Results for crystals that contain tellurium: maximum zone-centre phonon frequency without LO shift and longitudinal speed of sound

Each row is one of 17 crystals that contain tellurium. The columns hold the maximum zone-centre phonon frequency without LO shift and longitudinal speed of sound. We calculated them in SevenNet 0.13.0 with SevenNet-0.

| crystal | structure | max. phonon at Γ, no LO shift (cm⁻¹) | longitudinal speed of sound (km/s) |
|---|---|---|---|
| Mg4TeSe3 | P3m1 | 288 | 4.303 |
| ZnSnTeSe | R3m | 191 | 3.226 |
| Na2PrTe2F | Cmmm | 165 | 3.519 |
| ZnTe | wurtzite | 156 | 3.414 |
| Ge3Te2Se | I4/mmm | 120 | 4.061 |
| Mn2TeS | C2/m | 246 | 3.630 |
| Zn7HgTe2S6 | P3m1 | 296 | 4.131 |
| CdSn2Pb3Te6 | Cmmm | 113 | 2.921 |
| Hf2TeN2 | P-3m1 | 502 | 4.530 |
| Mg3CdTe2S2 | Cmm2 | 285 | 4.028 |
| Cd2SnTe2Se | Imm2 | 110 | 3.157 |
| ZnTe | zinc blende | 156 | 3.428 |
| La4TeSO4 | Cmmm | 483 | 3.967 |
| Ca2TeO5 | C2/c | 686 | 5.856 |
| YScTe2 | R-3m | 201 | 3.825 |
| Ti4TeO3 | P-6m2 | 354 | 5.707 |
| Au2HgSiTe4 | I-42m | 295 | 2.647 |

Ca2TeO5 has the highest longitudinal speed of sound in the table, at 5.856 km/s. Au2HgSiTe4 has the lowest longitudinal speed of sound, at 2.647 km/s. In most cases a higher longitudinal speed of sound goes with a higher maximum zone-centre phonon frequency without LO shift. The tendency does not always hold. For Ge3Te2Se the longitudinal speed of sound is 4.061 km/s, for Au2HgSiTe4 it is 2.647 km/s. The maximum zone-centre phonon frequency without LO shift of Ge3Te2Se is 120 cm⁻¹, which is lower than the 295 cm⁻¹ of Au2HgSiTe4. Among the crystals that contain oxygen, 3 in all, the mean longitudinal speed of sound is 5.177 km/s. Among the others it is 3.630 km/s. One caution: whether all of these crystals can actually be made is not something these calculations show. Some exist only on paper.